## Defect formation energy and maximum gap near the Fermi level of point defects in crystals that contain arsenic

This table holds calculated values of the defect formation energy and maximum gap near the Fermi level for 8 point defects in crystals that contain arsenic. All calculations used LDA and were run in GPAW 26.7.0.

| crystal | crystal structure | defect | defect formation energy (eV) | max. gap near the Fermi level (eV) |
|---|---|---|---|---|
| Ga2AsP | Cmm2 | As-on-P antisite (site 2 of 2), cell of 32 atoms | 0.2 | 1.051 |
| AlAs | wurtzite | Al interstitial, cell of 49 atoms | 3.8 | 0.922 |
| Al5AsP4 | R3m | P vacancy (site 1 of 4), cell of 29 atoms | 4.3 | 0.729 |
| Al6As5P | P3m1 | As vacancy (site 1 of 5), cell of 35 atoms | 3.9 | 0.642 |
| GaIn2As3 | I-4m2 | As vacancy (next to 2 Ga and 2 In), cell of 29 atoms | 2.7 | 0.482 |
| InAs | zinc blende | As vacancy, cell of 31 atoms | 2.7 | 0.308 |
| AlInAsP | Pmm2 | Al interstitial, cell of 33 atoms | 3.2 | 0.308 |
| AlGaInAs3 | Pmm2 | In vacancy (site 1 of 2), cell of 23 atoms | 3.3 | 0.304 |

Sorting by the maximum gap near the Fermi level does not put the defect formation energy in any recognisable order here. The defects are neutral, and their energies are for atoms exchanged with the pure elements.